### Density of states near the Fermi level and defect formation energy of point defects in crystals that contain ruthenium

The table below covers 20 point defects in crystals that contain ruthenium and gives the density of states near the Fermi level and defect formation energy of each. PBE calculations in VASP supply every value.

<table>
<tr><th>crystal</th><th>crystal structure</th><th>defect</th><th>DOS within 0.4 eV of the Fermi level (states/eV per atom)</th><th>defect formation energy (eV)</th></tr>
<tr><td>Ru2B3</td><td>P6_3/mmc</td><td>H interstitial, cell of 41 atoms</td><td>0.2</td><td>1.294</td></tr>
<tr><td>Ni3RuSi8</td><td>Cmmm</td><td>Si vacancy (next to 2 Ni, 2 Ru and 6 Si), cell of 23 atoms</td><td>0.3</td><td>1.140</td></tr>
<tr><td>Al4Ni2AgRu</td><td>R-3m</td><td>Ru-on-Ni antisite, cell of 32 atoms</td><td>0.3</td><td>-0.229</td></tr>
<tr><td>TiRu</td><td>CsCl type</td><td>O interstitial, cell of 33 atoms</td><td>0.3</td><td>-1.196</td></tr>
<tr><td>Al6Cu2Ru</td><td>P-3m1</td><td>Ru vacancy, cell of 35 atoms</td><td>0.4</td><td>1.375</td></tr>
<tr><td>BaRu2As2</td><td>I4/mmm</td><td>Ba interstitial, cell of 26 atoms</td><td>0.4</td><td>3.946</td></tr>
<tr><td>ZrRu</td><td>CsCl type</td><td>Ru vacancy, cell of 31 atoms</td><td>0.4</td><td>0.633</td></tr>
<tr><td>Al4CuRu</td><td>P4/mmm</td><td>Ru vacancy, cell of 23 atoms</td><td>0.4</td><td>2.578</td></tr>
<tr><td>Al5NiPt2Ru2</td><td>P4mm</td><td>Pt vacancy (next to 8 Al, 5 Pt and 1 Ru), cell of 39 atoms</td><td>0.4</td><td>1.707</td></tr>
<tr><td>ZrNiRuSi2</td><td>I-4m2</td><td>Ru vacancy, cell of 24 atoms</td><td>0.5</td><td>1.310</td></tr>
<tr><td>Ru2SbP</td><td>Pmn2_1</td><td>P interstitial, cell of 33 atoms</td><td>0.5</td><td>1.692</td></tr>
<tr><td>LuRu2Si2</td><td>I4/mmm</td><td>Lu-on-Ru antisite, cell of 25 atoms</td><td>0.5</td><td>2.676</td></tr>
<tr><td>RuO2</td><td>P4_2/mnm</td><td>O interstitial, cell of 25 atoms</td><td>0.7</td><td>4.577</td></tr>
<tr><td>Ru3WO8</td><td>P2/m</td><td>O vacancy (site 2 of 4), cell of 23 atoms</td><td>0.7</td><td>3.480</td></tr>
<tr><td>AlGa5Ru6</td><td>Pmmm</td><td>Al-on-Ga antisite (site 1 of 3), cell of 24 atoms</td><td>0.8</td><td>-0.768</td></tr>
<tr><td>Ru5Si3</td><td>Pbam</td><td>Si vacancy (13-fold site), cell of 31 atoms</td><td>0.8</td><td>3.519</td></tr>
<tr><td>Ru6WMo</td><td>Amm2</td><td>Ru-on-W antisite, −4.5% biaxial strain in the (11-20) plane, cell of 32 atoms</td><td>0.9</td><td>-0.097</td></tr>
<tr><td>NbRu6Mo</td><td>P4/mmm</td><td>C interstitial, +2% biaxial strain in the (001) plane, cell of 33 atoms</td><td>0.9</td><td>-0.970</td></tr>
<tr><td>Pt4Ru</td><td>I4/mmm</td><td>Pt vacancy (next to 8 Pt and 4 Ru), cell of 24 atoms</td><td>1.3</td><td>1.512</td></tr>
<tr><td>Pt2Ru</td><td>Immm</td><td>Pt-on-Ru antisite, cell of 27 atoms</td><td>1.4</td><td>0.033</td></tr>
</table>

The table's highest defect formation energy belongs to the O interstitial in RuO2 (4.577 eV), its lowest to the O interstitial in TiRu (-1.196 eV). The defect formation energy varies without any clear dependence on the density of states near the Fermi level. Neutral defects only: the energies count atoms as exchanged with the pure elements.